Mean nearest-neighbour distance and Fermi velocity across crystals that contain tantalum

Here are the mean nearest-neighbour distance and Fermi velocity of 9 crystals that contain tantalum, as obtained from PBEsol calculations with VASP.

```
crystal    structure  mean nearest-neighbour distance (Å)  mean Fermi velocity (×10⁵ m/s)
Ta2GeC          R-3m                                2.323                             5.7
TaPd          P4/nmm                                2.685                             4.5
Ta3Cu     Cu3Au type                                2.844                             3.8
TaMoSnC         Pmm2                                2.197                             3.8
TiTaMo2         Cmm2                                2.681                             3.7
ZrTaZnIr        P4mm                                2.730                             3.5
TaAlCoRu        Pmmm                                2.597                             3.2
TaRuGe2      Heusler                                2.691                             2.8
TaMn2Al      Heusler                                2.567                             2.3
```

There is no clear trend between the mean nearest-neighbour distance and the Fermi velocity here. TaMn2Al sits at the low end with a Fermi velocity of 2.3 ×10⁵ m/s, and Ta2GeC at the high end with 5.7 ×10⁵ m/s.